Set out below are the Young's modulus, Poisson's ratio and density of 13 crystals of space group Fmm2. Every value was calculated with UPET, using PET-OMat-S.

```
crystal       Young's modulus (GPa)  Poisson's ratio  density (g/cm³)
Nb3W2Mo2                        201            0.348             11.8
Al2Ni3Cu2Rh                     159            0.340              7.8
CoNi3B2                         268            0.326              8.2
Zn2Cd2Se3S                       56            0.318              5.0
TaW3Mo                          293            0.315             16.7
Sr3Ca5In2Bi2                     32            0.292              4.2
Fe2CoNiB2                       294            0.285              7.9
Li2Ga2Te3Se                      39            0.285              4.5
In2CdSnAs2P2                     70            0.274              5.0
Si2SnC                          131            0.266              4.1
Al4Sb2AsP                        87            0.257              3.7
Al2Ga2Sb3As                      76            0.244              4.6
W2MoSi4Ge2                      345            0.202              9.4
```

On the whole, crystals with a higher density also have a higher Young's modulus, though the tendency is not without exceptions. Compare Zn2Cd2Se3S with Si2SnC. With 5.0 g/cm³ against 4.1 g/cm³, Zn2Cd2Se3S has a higher density, yet its Young's modulus of 56 GPa is lower than the 131 GPa of Si2SnC.

The tendency is also broken by Nb3W2Mo2 and Fe2CoNiB2. Of the two, Nb3W2Mo2 has the higher density, 11.8 g/cm³ as against 7.9 g/cm³, while its Young's modulus (201 GPa) is nonetheless lower than that of Fe2CoNiB2 (294 GPa). Although the density of Al2Ni3Cu2Rh, 7.8 g/cm³, is close to that of Fe2CoNiB2, 7.9 g/cm³, their Young's moduli differ markedly, at 159 GPa and 294 GPa. The extremes of Young's modulus are found in W2MoSi4Ge2 (345 GPa) and Sr3Ca5In2Bi2 (32 GPa).